Computed maximum shift of a host atom and outward shift of the neighbours for a set of point defects in crystals that contain antimony

Calculations with MACE-MPA-0+D3(BJ) in MACE give the maximum shift of a host atom and outward shift of the neighbours of the 12 point defects in crystals that contain antimony listed below.

| crystal | crystal structure | defect | max. shift of a host atom (Å) | mean outward shift of neighbours (Å) |
|---|---|---|---|---|
| Al5GaSb2P4 | Cm | Sb vacancy (next to 4 Al), cell of 23 atoms | 0.7 | -0.23 |
| AlGa2SbP2 | Imm2 | P vacancy (next to 4 Ga), −2.25% biaxial strain in the (001) plane, cell of 29 atoms | 0.7 | -0.48 |
| Al4SbAs2P | Pm | As vacancy (site 2 of 2), cell of 31 atoms | 0.5 | -0.44 |
| Al3SbAsP | Cm | Al vacancy (next to 1 As, 1 P and 2 Sb), cell of 53 atoms | 0.5 | -0.27 |
| Ga5SbAs4 | R3m | Ga vacancy (site 1 of 5), cell of 29 atoms | 0.4 | -0.26 |
| ScSb3Te2Se4 | R3m | Sb vacancy (site 2 of 3), cell of 29 atoms | 0.3 | -0.17 |
| In6SbAsP4 | C222 | In vacancy (next to 4 P), cell of 23 atoms | 0.3 | -0.24 |
| BiSbSe3 | – | Se vacancy (next to 2 Bi and 1 Sb), sheet, cell of 19 atoms | 0.2 | -0.13 |
| Cd2Sb2O7 | Fd-3m | O vacancy (4-fold site), cell of 43 atoms | 0.2 | 0.17 |
| BiSb5Te9 | Cm | Te vacancy (site 4 of 9), cell of 29 atoms | 0.2 | -0.04 |
| Sb2Te2Se | P1 | Te-on-Sb antisite (site 1 of 4), cell of 30 atoms | 0.1 | 0.03 |
| ScSb3Te4Se2 | R3m | Te-on-Sb antisite (site 2 of 3), cell of 30 atoms | 0.1 | 0.01 |

The outward shift of the neighbours and the maximum shift of a host atom tend to move in opposite directions: a larger outward shift of the neighbours usually comes with a smaller maximum shift of a host atom. Compare the Sb vacancy in Al5GaSb2P4 with the As vacancy in Al4SbAs2P: a larger outward shift of the neighbours for the Sb vacancy in Al5GaSb2P4 (-0.23 Å against -0.44 Å) comes with a larger maximum shift of a host atom (0.7 Å against 0.5 Å).